For 10 crystals that contain indium, the formation energy and mean nearest-neighbour distance were calculated with MS-B86bl in VASP 6.6.1. The results follow. The mean atomic mass follows directly from each formula and is not a calculated quantity.

| crystal | structure | formation energy (eV/atom) | mean atomic mass (u) | mean nearest-neighbour distance (Å) |
|---|---|---|---|---|
| AlIn3Sb3N | P3m1 | 0.1963 | 93.8 | 2.55 |
| In6SbP5 | P3m1 | -0.1589 | 80.5 | 2.60 |
| Ga3In4BSb8 | P3m1 | 0.0341 | 103.3 | 2.60 |
| AlInSe2 | Pmmn | -0.5158 | 74.9 | 2.62 |
| AlInSe2 | Pmmm | -0.4370 | 74.9 | 2.64 |
| InAs | zinc blende | -0.2418 | 94.9 | 2.66 |
| In8CoCuPd2 | I4/mmm | -0.2119 | 104.5 | 2.69 |
| LiInSe2 | I4_1/amd | -0.7499 | 69.9 | 2.71 |
| Li2InSbSe4 | I-4m2 | -0.6758 | 70.8 | 2.79 |
| InSe | rock salt | -0.3535 | 96.9 | 2.94 |

The mean nearest-neighbour distance ranges from 2.55 Å for AlIn3Sb3N to 2.94 Å for InSe. The mean nearest-neighbour distance and the formation energy broadly move in opposite directions across the table. An exception is In8CoCuPd2. With a larger mean nearest-neighbour distance than AlInSe2 (Pmmn) (2.69 Å and 2.62 Å), it has the higher formation energy (-0.2119 eV/atom and -0.5158 eV/atom). Calculations of this kind do not show whether all of these crystals can be made. Some exist only on paper.